# Table of mean nearest-neighbour distance and density: crystals that contain sulfur

The following 9 crystals that contain sulfur were calculated with PET-OMat-S+D3(BJ) in UPET 0.3.1, and the table reports their mean nearest-neighbour distance and density. The mean atomic mass given in the table is derived from the composition alone.

<table>
<tr><th>crystal</th><th>mean nearest-neighbour distance (Å)</th><th>mean atomic mass (u)</th><th>density (g/cm³)</th></tr>
<tr><td>HgS (wurtzite)</td><td>2.56</td><td>116.33</td><td>7.436</td></tr>
<tr><td>Cd2Hg2Te2SeS (Pmm2)</td><td>2.67</td><td>124.03</td><td>6.644</td></tr>
<tr><td>Al2SeS (R3m)</td><td>2.38</td><td>41.25</td><td>2.996</td></tr>
<tr><td>ZnCdAs2S6 (C2)</td><td>2.27</td><td>52.00</td><td>3.980</td></tr>
<tr><td>ZrHfS4 (P3m1)</td><td>2.55</td><td>66.33</td><td>5.029</td></tr>
<tr><td>ZnPS3 (C2/m)</td><td>2.14</td><td>38.51</td><td>3.286</td></tr>
<tr><td>LiSbS2 (R-3m)</td><td>2.67</td><td>48.21</td><td>4.113</td></tr>
<tr><td>MoSeS (Pm)</td><td>2.44</td><td>68.99</td><td>6.170</td></tr>
<tr><td>Na3PS4 (I-43m)</td><td>2.34</td><td>28.52</td><td>2.352</td></tr>
</table>

In general, the density rises with the mean nearest-neighbour distance, though not in every case. A case that does not fit is the comparison of Al2SeS (mean nearest-neighbour distance 2.38 Å, density 2.996 g/cm³) with ZnCdAs2S6 (mean nearest-neighbour distance 2.27 Å, density 3.980 g/cm³), where the larger mean nearest-neighbour distance is accompanied by a lower density. Another exception concerns LiSbS2 and MoSeS. Although the mean nearest-neighbour distance of LiSbS2 (2.67 Å) is larger than that of MoSeS (2.44 Å), the density of LiSbS2 (4.113 g/cm³) is lower than that of MoSeS (6.170 g/cm³). For HgS the mean nearest-neighbour distance is 2.56 Å and the density 7.436 g/cm³. For ZrHfS4 the values are 2.55 Å and 5.029 g/cm³, so only the density differs appreciably.